Calculations with revTPSS in VASP gave the band gap, density of states near the Fermi level and lattice parameter a of 9 crystals with the cubic perovskite structure that contain oxygen, which are listed in the table. The mean atomic mass in the table was not a result of the calculations but followed from the formula.

| crystal | band gap (eV) | DOS within 0.2 eV of the Fermi level (states/eV per atom) | mean atomic mass (u) | a (Å) |
|---|---|---|---|---|
| BaBiO3 | 0.00 | 0.161 | 78.86 | 4.38 |
| BaNbO3 | 0.00 | 0.250 | 55.65 | 4.10 |
| BaTaO3 | 0.00 | 0.234 | 73.26 | 4.10 |
| SrNbO3 | 0.00 | 0.241 | 45.70 | 4.05 |
| ScInO3 | 0.00 | 0.458 | 41.55 | 4.04 |
| TiBiO3 | 0.00 | 0.455 | 60.97 | 3.94 |
| LaTiO3 | 0.00 | 0.405 | 46.95 | 3.94 |
| AlInO3 | 0.00 | 0.219 | 37.96 | 3.68 |
| AlGaO3 | 0.00 | 0.385 | 28.94 | 3.64 |

Of all entries, BaBiO3 had the largest lattice parameter a, at 4.38 Å, and AlGaO3 the smallest, at 3.64 Å. In most pairs of crystals, the one with the higher mean atomic mass also had the larger lattice parameter a.

An example that did not follow was TiBiO3 against SrNbO3. The mean atomic mass was 60.97 u for TiBiO3 and 45.70 u for SrNbO3, yet the lattice parameter a of TiBiO3 (3.94 Å) was smaller than that of SrNbO3 (4.05 Å). Averaged over the 3 crystals that contain barium, the lattice parameter a was 4.19 Å. For the remaining crystals the mean was 3.88 Å.